## Table of mean nearest-neighbour distance, formation energy and density, crystals that contain titanium

For 16 crystals that contain titanium, the mean nearest-neighbour distance, formation energy and density were calculated with HSE06 using the unnamed code. The results are collected in the following table. The column for mean atomic mass requires no calculation of the kind described above. It is determined by the formula.

```
crystal	mean nearest-neighbour distance (Å)	mean atomic mass (u)	formation energy (eV/atom)	density (g/cm³)
TiTaW2 (Heusler)	2.767	149	0.05	15.18
TiTaMo4 (Cmmm)	2.699	102	-0.17	10.71
TiNbPd14 (Cmmm)	2.723	102	-0.44	11.31
Ti2W2SiGe (P4mm)	2.564	94	-0.37	9.93
TiMo7 (P4/mmm)	2.710	90	-0.08	9.71
Ti2Pd (P4/nmm)	2.677	67	-0.37	6.88
Ti2WSi2 (P4/mbm)	2.460	67	-0.74	7.67
Ti3In (P4/mmm)	2.834	65	-0.10	5.95
Ti2Nb (Cmcm)	2.756	63	0.11	5.97
Ti3Co2Cu (P4/mmm)	2.565	54	-0.03	6.79
Sr2TiPtO6 (I4/m)	2.077	51	-2.42	7.14
TiPd3Si8 (Pm-3m)	2.507	49	-0.14	5.01
TiNbAl4 (Amm2)	2.702	41	-0.46	4.36
TiNb2SiC4 (P3m1)	1.987	39	-0.06	5.04
ZrTi2C3 (Immm)	2.183	37	-0.94	5.61
Ti3C2 (P-3m1)	2.084	34	-0.89	4.68
```

The density ranges from 4.36 g/cm³ for TiNbAl4 to 15.18 g/cm³ for TiTaW2. A higher density generally goes together with a higher mean atomic mass in this table. Sr2TiPtO6 and Ti3In run against this tendency. Sr2TiPtO6 has the higher density of the two (7.14 g/cm³ against 5.95 g/cm³), yet its mean atomic mass is lower (51 u against 65 u). The volume per atom of Ti3In is 18.0 Å³, whereas that of Sr2TiPtO6 is 12.0 Å³. This difference accounts for Ti3In being the less dense crystal, even though its atoms are heavier. For the 3 entries that contain tungsten, the density averages 10.93 g/cm³. The remaining entries average 6.86 g/cm³.

These results do not indicate whether every crystal listed can be prepared, and some are purely hypothetical.